How crystals of space group P2_1/m that contain oxygen compare in mean nearest-neighbour distance and formation energy

For 11 crystals of space group P2_1/m that contain oxygen, we calculate the mean nearest-neighbour distance and formation energy with SevenNet-l3i5, running the calculations in SevenNet, and collect the results in the table below. The formula alone fixes the mean atomic mass, so this column is not a computed result.

| crystal | mean nearest-neighbour distance (Å) | formation energy (eV/atom) | mean atomic mass (u) |
|---|---|---|---|
| ZrHfO4 | 2.07 | -3.402 | 55.6 |
| ZrSiO4 | 1.74 | -2.891 | 30.6 |
| HfSnO4 | 2.06 | -2.510 | 60.2 |
| ZrGeO4 | 1.85 | -2.384 | 38.0 |
| Li2TaNbGe2O10 | 1.82 | -2.251 | 37.1 |
| SrSO3 | 1.76 | -2.174 | 33.5 |
| Zr2N2O | 2.10 | -1.995 | 45.3 |
| SrTeO3 | 2.05 | -1.944 | 52.6 |
| BaCNClO | 1.93 | -1.620 | 43.0 |
| MgGe3O4 | 1.96 | -1.407 | 38.3 |
| PbSO3 | 1.75 | -1.301 | 57.5 |

The highest formation energy belongs to PbSO3 (-1.301 eV/atom) and the lowest to ZrHfO4 (-3.402 eV/atom). This set of crystals reveals no clear connection between the mean atomic mass and the formation energy. The mean atomic mass barely separates ZrGeO4 (38.0 u) from MgGe3O4 (38.3 u). The formation energy does, with -2.384 eV/atom against -1.407 eV/atom.